These 10 titanium vacancies are listed with their density of states near the Fermi level and defect formation energy, which we calculated with PBEsol in GPAW 26.7.0.

| crystal | crystal structure | defect | DOS within 0.4 eV of the Fermi level (states/eV per atom) | defect formation energy (eV) |
|---|---|---|---|---|
| Ti5Ge3 | P6_3/mcm | Ti vacancy (8-fold site), cell of 31 atoms | 0.8 | 2.45 |
| Ti2C | Fd-3m | Ti vacancy, cell of 23 atoms | 0.7 | 5.22 |
| Ti3CN2 | P-3m1 | Ti vacancy (next to 6 N), cell of 23 atoms | 0.2 | 4.42 |
| Ti3TaAl8 | Imm2 | Ti vacancy (site 3 of 3), cell of 23 atoms | 0.4 | 2.06 |
| TiTaC2 | R-3m | Ti vacancy, cell of 31 atoms | 0.3 | 7.64 |
| TiVO4 | Cmmm | Ti vacancy, cell of 23 atoms | 0.0 | 8.09 |
| Ti2SiGe | Pmmm | Ti vacancy (site 2 of 2), cell of 31 atoms | 0.7 | 1.88 |
| Ti2Ga | P6_3/mmc | Ti vacancy (14-fold site), cell of 35 atoms | 1.0 | 1.67 |
| ZrTi2N3 | P-3m1 | Ti vacancy, cell of 23 atoms | 0.3 | 4.07 |
| Ti2SnB | P6_3/mmc | Ti vacancy, cell of 31 atoms | 0.5 | 5.49 |

The Ti vacancy in Ti2Ga has the highest density of states near the Fermi level in the table, 1.0 states/eV per atom, while the Ti vacancy in TiVO4 has the lowest, 0.0 states/eV per atom. On the whole, the crystals with a higher density of states near the Fermi level are the ones with a lower defect formation energy. The Ti vacancy in Ti2C breaks this: its density of states near the Fermi level is higher than that of the Ti vacancy in Ti3TaAl8, 0.7 states/eV per atom against 0.4 states/eV per atom, yet its defect formation energy is higher, 5.22 eV against 2.06 eV. The same thing happens with the Ti vacancy in Ti2SnB and the Ti vacancy in ZrTi2N3. The Ti vacancy in Ti2SnB has the higher density of states near the Fermi level of the two, 0.5 states/eV per atom compared with 0.3 states/eV per atom, and still its defect formation energy of 5.49 eV is higher than that of the Ti vacancy in ZrTi2N3, which is 4.07 eV.

These are neutral defects. The energies assume that atoms are exchanged with the pure elements.